**Results for crystals that contain barium: elastic constant C11, minimum optical phonon frequency and Debye temperature**

For 16 crystals that contain barium, the elastic constant C11, minimum optical phonon frequency and Debye temperature were calculated with PET-MAD-S 1.6 using UPET 0.3.1. The results are collected in the following table. The column for mean atomic mass requires no calculation, since it is determined by the chemical formula.

```json
[
  {"crystal": "Ba2ZnH6", "structure": "I4/mmm", "mean atomic mass (u)": 38, "C11 (GPa)": 79, "min. optical phonon at Γ (cm⁻¹)": -385, "elastic Debye temperature (K)": 347.80},
  {"crystal": "BaBi2", "structure": "P6/mmm", "mean atomic mass (u)": 185, "C11 (GPa)": 58, "min. optical phonon at Γ (cm⁻¹)": 14, "elastic Debye temperature (K)": 108.13},
  {"crystal": "BaWS4", "structure": "I4_1/a", "mean atomic mass (u)": 75, "C11 (GPa)": 51, "min. optical phonon at Γ (cm⁻¹)": 28, "elastic Debye temperature (K)": 164.61},
  {"crystal": "BaCuTe2", "structure": "P4/nmm", "mean atomic mass (u)": 114, "C11 (GPa)": 53, "min. optical phonon at Γ (cm⁻¹)": 32, "elastic Debye temperature (K)": 151.47},
  {"crystal": "BaNaF3", "structure": "cubic perovskite", "mean atomic mass (u)": 43, "C11 (GPa)": 158, "min. optical phonon at Γ (cm⁻¹)": 33, "elastic Debye temperature (K)": 383.11},
  {"crystal": "BaW2PbO8", "structure": "I-4", "mean atomic mass (u)": 70, "C11 (GPa)": 96, "min. optical phonon at Γ (cm⁻¹)": 37, "elastic Debye temperature (K)": 197.66},
  {"crystal": "BaCu2AsP", "structure": "I4mm", "mean atomic mass (u)": 74, "C11 (GPa)": 130, "min. optical phonon at Γ (cm⁻¹)": 52, "elastic Debye temperature (K)": 268.04},
  {"crystal": "BaIn2AgIr", "structure": "I4mm", "mean atomic mass (u)": 133, "C11 (GPa)": 85, "min. optical phonon at Γ (cm⁻¹)": 65, "elastic Debye temperature (K)": 176.90},
  {"crystal": "Ba2AuP", "structure": "Heusler", "mean atomic mass (u)": 126, "C11 (GPa)": 88, "min. optical phonon at Γ (cm⁻¹)": 66, "elastic Debye temperature (K)": 191.58},
  {"crystal": "BaSrF4", "structure": "P4/nmm", "mean atomic mass (u)": 50, "C11 (GPa)": 105, "min. optical phonon at Γ (cm⁻¹)": 67, "elastic Debye temperature (K)": 328.90},
  {"crystal": "Ba2Cu2AsP", "structure": "P-6m2", "mean atomic mass (u)": 85, "C11 (GPa)": 110, "min. optical phonon at Γ (cm⁻¹)": 72, "elastic Debye temperature (K)": 284.66},
  {"crystal": "BaSrCl4", "structure": "P4/mmm", "mean atomic mass (u)": 61, "C11 (GPa)": 53, "min. optical phonon at Γ (cm⁻¹)": 73, "elastic Debye temperature (K)": 215.50},
  {"crystal": "BaLiSb", "structure": "P-6m2", "mean atomic mass (u)": 89, "C11 (GPa)": 67, "min. optical phonon at Γ (cm⁻¹)": 79, "elastic Debye temperature (K)": 224.37},
  {"crystal": "BaSrF4", "structure": "R-3m", "mean atomic mass (u)": 50, "C11 (GPa)": 105, "min. optical phonon at Γ (cm⁻¹)": 81, "elastic Debye temperature (K)": 327.28},
  {"crystal": "BaAlGa", "structure": "P-6m2", "mean atomic mass (u)": 78, "C11 (GPa)": 83, "min. optical phonon at Γ (cm⁻¹)": 91, "elastic Debye temperature (K)": 257.72},
  {"crystal": "BaSr3F8", "structure": "Pm-3m", "mean atomic mass (u)": 46, "C11 (GPa)": 117, "min. optical phonon at Γ (cm⁻¹)": 112, "elastic Debye temperature (K)": 358.02}
]
```

The crystals BaNaF3 and BaBi2 mark the two ends of the range in Debye temperature, with 383.11 K and 108.13 K, respectively. Crystals with a higher Debye temperature tend to have a lower mean atomic mass, although the relation is not strict. A counterexample is provided by Ba2Cu2AsP and BaW2PbO8. The former has the higher Debye temperature, 284.66 K as opposed to 197.66 K, but the higher mean atomic mass, 85 u as opposed to 70 u. Averaged over the 4 crystals that contain fluorine, the Debye temperature is 349.33 K. The average for the other crystals is 215.70 K.

In the phonon table above, a negative frequency denotes an imaginary mode, which indicates that the structure is not stable in this form.